## Computed minimum direct gaps for crystals of three elements

We calculated the minimum direct gaps of 12 crystals of three elements using HSE06 as implemented in VASP. The table below collects the values. The calculations started from structures that had already been relaxed with r2SCAN. The average atomic mass came from the formula alone, not from the calculations.

```
crystal                mean atomic mass (u)  minimum direct gap (eV)
Al2PN (Pmn2_1)                           25                     1.07
CuSi2N3 (Cmc2_1)                         27                     4.31
SrMg2N2 (P-3m1)                          33                     2.93
TaVO5 (Pnma)                             45                     3.51
Ca3GeS (Pnma)                            45                     1.23
Ta3VO10 (Pm)                             54                     3.08
KZn4As3 (P4/mmm)                         66                     0.82
YBiO3 (P-3m1)                            69                     3.40
Ru2SiGe (P2_1)                           76                     0.78
NaBiTe2 (R-3m)                          122                     1.82
KBiTe2 (R-3m)                           126                     1.85
TaRuSb (half-Heusler)                   135                     2.62
```

The minimum direct gap ranged from 0.78 eV for Ru2SiGe to 4.31 eV for CuSi2N3. The mean atomic masses did not follow the minimum direct gaps in any evident way. The 3 crystals that contain oxygen had a mean minimum direct gap of 3.33 eV, the rest one of 1.94 eV.